## Computed densities of states near the Fermi level of selected crystals of space group R3m that contain carbon

For 6 crystals of space group R3m that contain carbon, the densities of states near the Fermi level were calculated in the unnamed code with r2SCAN. The results are tabulated here. Before these calculations, each structure was relaxed with rVV10. Unlike the other columns, the mean atomic mass follows directly from the formula.

| crystal | mean atomic mass (u) | DOS within 0.2 eV of the Fermi level (states/eV per atom) |
|---|---|---|
| TaGeSnC | 96.1 | 0.37 |
| ZrGeSnC | 73.6 | 0.35 |
| TiGeSnC | 62.8 | 0.62 |
| SnGeSiC | 57.9 | 0.36 |
| Sn2C3 | 54.7 | 0.19 |
| Ge2C3 | 36.3 | 0.15 |

The highest density of states near the Fermi level belongs to TiGeSnC, at 0.62 states/eV per atom. The lowest density of states near the Fermi level belongs to Ge2C3, at 0.15 states/eV per atom. In most cases, the mean atomic mass is higher where the density of states near the Fermi level is higher. TiGeSnC has a higher density of states near the Fermi level than TaGeSnC (0.62 states/eV per atom against 0.37 states/eV per atom). Its mean atomic mass is nevertheless lower: 62.8 u against 96.1 u.